Calculated band gaps are given for 8 crystals that contain indium. The calculations were done with PBE0 in VASP 6.6.1. For the structures, an earlier relaxation with HSE06 was used. The column of mean atomic mass comes from the formula, not from the calculations.

| crystal | band gap (eV) | mean atomic mass (u) |
|---|---|---|
| LiInCd2Se4 (I-42m) | 2.70 | 82.81 |
| Na2InH4ClO4 (P4/nmm) | 5.91 | 22.02 |
| ScInAg2S4 (P222_1) | 3.07 | 62.97 |
| Na4InBH8Cl2O8 (P-4m2) | 6.21 | 17.69 |
| InAgS2 (I-42d) | 2.16 | 71.70 |
| ScInAg2S4 (I-4) | 3.33 | 62.97 |
| InAgSe2 (I-42d) | 1.57 | 95.16 |
| In2Cu2TeS3 (C2) | 1.80 | 72.56 |

At the top of the range in band gap stands Na4InBH8Cl2O8, with 6.21 eV. At the bottom stands InAgSe2, with 1.57 eV. In most cases, a higher mean atomic mass goes with a smaller band gap. Exceptions may occur. One exception is LiInCd2Se4 compared with InAgS2: LiInCd2Se4 has the higher mean atomic mass of the two (82.81 u against 71.70 u), yet its band gap is larger (2.70 eV against 2.16 eV). Averaged over the 4 crystals that contain silver, the band gap is 2.53 eV. Averaged over the others, it is 4.16 eV.